**Computed transverse speed of sound, effective electron mass, minimum direct gap and effective hole mass for crystals that contain nitrogen**

The table below lists the transverse speed of sound, effective electron mass, minimum direct gap and effective hole mass of 7 crystals that contain nitrogen, all calculated with rev-vdW-DF2 in VASP.

| crystal | structure | transverse speed of sound (km/s) | electron mass (mₑ) | minimum direct gap (eV) | hole mass (mₑ) |
|---|---|---|---|---|---|
| Ag2C2SN2O | Pm | 1.05 | 0.76 | 2.3 | 0.8 |
| AlN | wurtzite | 6.16 | 0.30 | 4.2 | 0.7 |
| B3PN2 | Cm | 6.29 | 0.41 | 1.7 | 0.4 |
| B3AsN2 | Cm | 4.83 | 0.44 | 1.4 | 0.3 |
| AlBAsN | R3m | 4.97 | 0.35 | 0.6 | 0.3 |
| GaBAsN | Amm2 | 2.79 | 0.30 | 1.5 | 0.3 |
| InBAsN | Amm2 | 2.11 | 0.20 | 0.8 | 0.2 |

There is no obvious link between transverse speed of sound and effective hole mass among these crystals. Of all entries, B3PN2 has the highest transverse speed of sound at 6.29 km/s, and Ag2C2SN2O has the lowest transverse speed of sound at 1.05 km/s.